The following table gives calculated band gaps for 14 crystals that contain aluminium. The calculations used HSE06 and were carried out in VASP. Structural relaxation was done separately, with PBEsol, ahead of the calculations reported here. The mean atomic mass in the table is not a calculated result. It follows directly from the formula.

| crystal | mean atomic mass (u) | band gap (eV) |
|---|---|---|
| LiAlH4 (P-43m) | 6 | 5.05 |
| Sc2AlN3 (P-3m1) | 26 | 1.43 |
| YSc3Al2N6 (Pm) | 30 | 1.97 |
| YScAl2N4 (Pm) | 30 | 3.51 |
| YScAlN3 (C2/m) | 34 | 1.37 |
| Al3Ga3In2N8 (Pm) | 39 | 2.30 |
| ScTa2AlO8 (P2) | 47 | 5.19 |
| AlBiS3 (R3c) | 66 | 2.07 |
| AlGa2SbAs2 (Imm2) | 73 | 1.26 |
| Li2AlGaTe4 (I-4) | 78 | 2.50 |
| AlGa2InSbAs3 (Pm) | 78 | 1.13 |
| GaAlSb2 (R3m) | 85 | 0.55 |
| AlCuTe2 (Pmn2_1) | 86 | 0.95 |
| AlIn5As6 (P-4m2) | 88 | 0.80 |

In most rows, a higher mean atomic mass is paired with a smaller band gap. Treat this as a tendency, not a rule. A counterexample: ScTa2AlO8 (mean atomic mass 47 u, band gap 5.19 eV) and Sc2AlN3 (mean atomic mass 26 u, band gap 1.43 eV). The mean atomic mass of ScTa2AlO8 is higher, yet its band gap is larger. Splitting the table by whether the crystals contain antimony gives a mean band gap of 0.98 eV for those 3 crystals and 2.47 eV for the rest. The largest band gap in the table belongs to ScTa2AlO8, and the smallest band gap belongs to GaAlSb2.